We calculated the distance to the site's neighbours, change in volume per atom, density of states near the Fermi level and maximum atomic spin moment of 7 copper-doped crystals using PBEsol as implemented in VASP, and the results are collected in the following table.

```
crystal	crystal structure	defect	mean distance to neighbours (Å)	change in volume (%)	DOS within 0.4 eV of the Fermi level (states/eV per atom)	max. spin moment of an atom (μB)
CaCo2As2	I4/mmm	Cu-doped, cell of 25 atoms	2.37	0.78	0.66	0.6
Ti2NbAlCo8	Pmm2	Cu-doped, cell of 24 atoms	2.34	0.58	1.30	0.0
MnCo	CsCl type	Cu-doped, cell of 32 atoms	2.46	0.53	0.94	2.8
Co2Mo	cubic Laves	Cu-doped, cell of 24 atoms	2.33	0.39	1.56	0.3
Ni	fcc	Cu-doped, cell of 27 atoms	2.46	0.32	1.49	0.6
MnAl	CsCl type	Cu-doped, cell of 32 atoms	2.51	-0.05	0.89	2.1
FeW3	Fm-3m	Cu-doped, cell of 32 atoms	2.64	-1.04	0.74	1.9
```

A larger maximum atomic spin moment is mostly found in crystals whose distance to the site's neighbours is also larger. This trend does not hold for every pair, however. Of Cu-doped FeW3 and Cu-doped MnCo, Cu-doped FeW3 has the larger distance to the site's neighbours (2.64 Å against 2.46 Å), yet its maximum atomic spin moment (1.9 μB) is smaller than that of Cu-doped MnCo (2.8 μB).